I computed the density of states near the Fermi level, Fermi velocity and volume per atom of 6 crystals that contain sulfur at the rev-vdW-DF2 level with VASP 6.6.1, and the table below summarizes the values.

| crystal | structure | DOS within 0.2 eV of the Fermi level (states/eV per atom) | mean Fermi velocity (×10⁵ m/s) | volume per atom (Å³) |
|---|---|---|---|---|
| IrSO | P3m1 | 0.966 | 2.10 | 14.4 |
| FeS | P4/nmm | 0.527 | 3.12 | 15.9 |
| Cr2SeS | P4mm | 0.744 | 2.37 | 17.5 |
| NbS2 | R-3m | 0.589 | 4.37 | 19.6 |
| AuS2 | Fmmm | 1.022 | 2.97 | 21.9 |
| HgS | Cmcm | 0.353 | 6.67 | 22.4 |

HgS has the largest volume per atom in the table, at 22.4 Å³, while the smallest volume per atom, 14.4 Å³, belongs to IrSO. The volume per atom and the Fermi velocity mostly rise together in this table: a larger volume per atom usually goes with a higher Fermi velocity. The tendency does not hold for Cr2SeS and FeS. The volume per atom of Cr2SeS is larger (17.5 Å³, against 15.9 Å³ for FeS). Its Fermi velocity is lower (2.37 ×10⁵ m/s, against 3.12 ×10⁵ m/s).